The table lists density of states near the Fermi level and Fermi velocity for 10 crystals of two elements, calculated with PBE+SOC in Elk 10.4.9. The calculations use structures relaxed previously with PBE.

| crystal | DOS within 0.2 eV of the Fermi level (states/eV per atom) | mean Fermi velocity (×10⁵ m/s) |
|---|---|---|
| ZrHf (WC type) | 0.917 | 3.04 |
| LaHg (CsCl type) | 1.438 | 3.12 |
| Al2Co (I4/mmm) | 0.496 | 3.18 |
| WC (zinc blende) | 0.524 | 3.86 |
| SrMg (CsCl type) | 0.909 | 4.63 |
| ZrC (rock salt) | 0.150 | 5.41 |
| YBi (rock salt) | 0.183 | 6.88 |
| AlNi (CsCl type) | 0.430 | 7.15 |
| Al2Pt (I4/mmm) | 0.245 | 9.30 |
| Ga2Au (antifluorite) | 0.334 | 10.67 |

No crystal in the table exceeds Ga2Au in Fermi velocity (10.67 ×10⁵ m/s), and none falls below ZrHf (3.04 ×10⁵ m/s). A higher Fermi velocity generally goes with a lower density of states near the Fermi level here, though not in every case. The tendency fails for Ga2Au compared with ZrC. Its Fermi velocity is higher (10.67 ×10⁵ m/s against 5.41 ×10⁵ m/s), but its density of states near the Fermi level is higher (0.334 states/eV per atom against 0.150 states/eV per atom). A further exception is SrMg compared with Al2Co. The Fermi velocity of SrMg (4.63 ×10⁵ m/s) is higher than that of Al2Co (3.18 ×10⁵ m/s), but its density of states near the Fermi level (0.909 states/eV per atom) is higher than that of Al2Co (0.496 states/eV per atom). With almost equal Fermi velocities, 3.12 ×10⁵ m/s for LaHg and 3.18 ×10⁵ m/s for Al2Co, the two crystals still differ clearly in density of states near the Fermi level: 1.438 states/eV per atom against 0.496 states/eV per atom.